Calculated values of the mean nearest-neighbour distance and formation energy are reported here for 17 crystals that contain silicon. All calculations used PET-OMat-S as implemented in UPET.

| crystal | structure | mean nearest-neighbour distance (Å) | formation energy (eV/atom) |
|---|---|---|---|
| MoSiGe | Cmmm | 2.6445 | -0.271 |
| W2MoSi6 | C2/m | 2.6069 | -0.383 |
| TiSiGe | Fdd2 | 2.5945 | -0.463 |
| Zr3MoSi4 | Pm | 2.5756 | -0.733 |
| ZrTaSi2 | P2_1/m | 2.5590 | -0.682 |
| TaNbVSi6 | P2 | 2.5387 | -0.479 |
| Ti3WSi8 | Cm | 2.4931 | -0.414 |
| Ti3VSi8 | Amm2 | 2.4859 | -0.494 |
| Pd2SiGe | P2_1/m | 2.4771 | -0.488 |
| Si2GeSn | Fmm2 | 2.4703 | 0.173 |
| Co6SiGe | P4/mmm | 2.4647 | -0.154 |
| HfCo6Si2Ge4 | P-6m2 | 2.4134 | -0.404 |
| CoNiSi | P6_3/mmc | 2.3213 | -0.437 |
| Al3Co8Si5 | P1 | 2.3139 | -0.586 |
| Si5Ge4C5 | Cm | 1.9230 | 0.456 |
| BaSiBH | P3m1 | 1.8003 | -0.115 |
| SiN2 | Pa-3 | 1.6201 | -0.562 |

The largest mean nearest-neighbour distance in the table belongs to MoSiGe (2.6445 Å). The smallest belongs to SiN2 (1.6201 Å). The formation energy and the mean nearest-neighbour distance of these crystals do not appear to be related in any systematic way.